Using r2SCAN+rVV10 calculations run in VASP 6.6.1, the minimum direct gaps were determined for 17 crystals of two elements. The results are shown below. All structures entering these calculations had previously been relaxed with PBE+D3(BJ). The mean atomic mass given in the table is not a calculated result but follows directly from the chemical formula.

```
crystal  structure  minimum direct gap (eV)  mean atomic mass (u)
HgI2      P4_2/nmc                      1.4                 151.5
CdI2          R-3m                      2.8                 122.1
InTe          C2/m                      0.4                 121.2
CdTe      wurtzite                      1.2                 120.0
PbO           Pbcm                      2.5                 111.6
WSe3        P4/ncc                      0.5                 105.2
Sn5O6       P2_1/c                      1.9                  62.7
GaS         P6_3mc                      2.1                  50.9
CuCl      P4_2/ncm                      2.5                  49.5
ZnO       P4_2/mnm                      1.1                  40.7
SnF4        I4/mmm                      4.1                  38.9
YF3           Immm                      7.8                  36.5
AlCl3         C2/m                      5.9                  33.3
SiS2          Ibam                      3.4                  30.7
GeF4        I4/mmm                      4.9                  29.7
TiF4        I4/mmm                      3.5                  24.8
SO2         Pmc2_1                      4.6                  21.4
```

Of the crystals listed, YF3 has the largest minimum direct gap (7.8 eV), while the smallest minimum direct gap belongs to InTe (0.4 eV). Sorting the crystals by minimum direct gap reveals a general tendency for the mean atomic mass to be lower where the minimum direct gap is larger. A counterexample is provided by CdI2, whose minimum direct gap of 2.8 eV is larger than the 1.1 eV of ZnO, while its mean atomic mass of 122.1 u is higher than that of ZnO, which is 40.7 u. The 4 crystals that contain fluorine have a mean minimum direct gap of 5.1 eV, while the mean for the remaining crystals is 2.3 eV.